**Table: band gap, electron affinity and ionisation energy for films with (11-20) faces**

The table below lists the band gap, electron affinity and ionisation energy of 16 films with (11-20) faces, which I calculated with PBEsol in VASP.

\begin{tabular}{lrrrrr}
\hline
crystal & crystal structure & film & band gap (eV) & electron affinity (eV) & ionisation energy (eV) \\
\hline
HfCdO3(11-20) & R3c & 11.0 Å & 2.3 & 4.107 & 6.39 \\
Mg5SeS4(11-20) & R3m & 8.1 Å & 3.0 & 3.280 & 6.29 \\
LiGaO2(11-20) & R-3m & 5.8 Å & 2.5 & 3.510 & 6.06 \\
Cd5TeS4(11-20) & R3m & 4.2 Å & 2.1 & 3.745 & 5.82 \\
AlInCdO4(11-20) & R3m & 5.0 Å & 1.0 & 4.705 & 5.69 \\
TaNbAg2O6(11-20) & R-3 & 10.9 Å & 1.7 & 3.919 & 5.66 \\
LiInAsCl(11-20) & R3m & 4.2 Å & 2.1 & 3.247 & 5.39 \\
GaInAsN(11-20) & P3m1 & 5.6 Å & 0.5 & 4.688 & 5.15 \\
Ga2In2Sb3P(11-20) & – & 9 Å, P at the surface & 1.1 & 3.924 & 4.99 \\
Pb5TeSe2S2(11-20) & R-3m & 4.3 Å & 1.5 & 3.289 & 4.75 \\
AlAuO2(11-20) & R-3m & 8.7 Å & 0.7 & 3.962 & 4.64 \\
Pb2SeS(11-20) & P3m1 & 7.6 Å & 1.5 & 3.091 & 4.64 \\
GaBSb2(11-20) & P3m1 & 7.9 Å & 0.4 & 4.250 & 4.60 \\
YCuSO(11-20) & R3m & 9.5 Å & 1.6 & 2.543 & 4.16 \\
CaPbS2(11-20) & R-3m & 6.1 Å & 0.3 & 3.568 & 3.90 \\
BaSrO2(11-20) & P-6m2 & 3.6 Å & 1.0 & 0.988 & 2.01 \\
\hline
\end{tabular}

Where the ionisation energy is higher, the band gap is mostly larger as well. Not every pair fits. For GaInAsN(11-20) and YCuSO(11-20) the ionisation energy is 5.15 eV and 4.16 eV, the band gap 0.5 eV and 1.6 eV, so GaInAsN(11-20) has the smaller band gap in spite of its higher ionisation energy. Another exception I want to point out is AlInCdO4(11-20) against Pb5TeSe2S2(11-20): AlInCdO4(11-20) has the higher ionisation energy (5.69 eV versus 4.75 eV), but its band gap of 1.0 eV is smaller than the 1.5 eV of Pb5TeSe2S2(11-20). The band gap ranges from 0.3 eV for CaPbS2(11-20) up to 3.0 eV for Mg5SeS4(11-20).